### Comparing point defects in crystals that contain germanium by outward shift of the neighbours and maximum shift of a host atom

What follows is a set of 7 point defects in crystals that contain germanium, with the outward shift of the neighbours and maximum shift of a host atom of each worked out by calculation with r2SCAN+rVV10 in the unnamed code.

| crystal | crystal structure | defect | mean outward shift of neighbours (Å) | max. shift of a host atom (Å) |
|---|---|---|---|---|
| NiPdGe | P4/nmm | Pd-on-Ge antisite, cell of 24 atoms | 0.093 | 0.3 |
| SrNi2Ge | P6_3/mmc | Ni-on-Ge antisite, cell of 32 atoms | -0.019 | 0.0 |
| GeSb2S4 | R3m | Ge-on-Sb antisite (site 1 of 2), cell of 28 atoms | -0.024 | 0.4 |
| Ge | diamond | Ge vacancy, cell of 31 atoms | -0.224 | 0.2 |
| GeSn5C4 | R3m | C vacancy (site 1 of 4), cell of 29 atoms | -0.229 | 1.3 |
| SiGe2Sn | P-4m2 | Si vacancy, cell of 31 atoms | -0.324 | 0.4 |
| Si3Ge | P3m1 | Si vacancy (next to 4 Si), cell of 71 atoms | -0.594 | 2.3 |

A larger maximum shift of a host atom tends to go with a smaller outward shift of the neighbours in this table. One pair that breaks the pattern is the Pd-on-Ge antisite in NiPdGe and the Ni-on-Ge antisite in SrNi2Ge. Although the Pd-on-Ge antisite in NiPdGe has a larger maximum shift of a host atom (0.3 Å, compared with 0.0 Å for the Ni-on-Ge antisite in SrNi2Ge), its outward shift of the neighbours is larger (0.093 Å, compared with -0.019 Å). For maximum shift of a host atom, the Si vacancy in Si3Ge sits at the upper end of the table with 2.3 Å and the Ni-on-Ge antisite in SrNi2Ge at the lower end with 0.0 Å.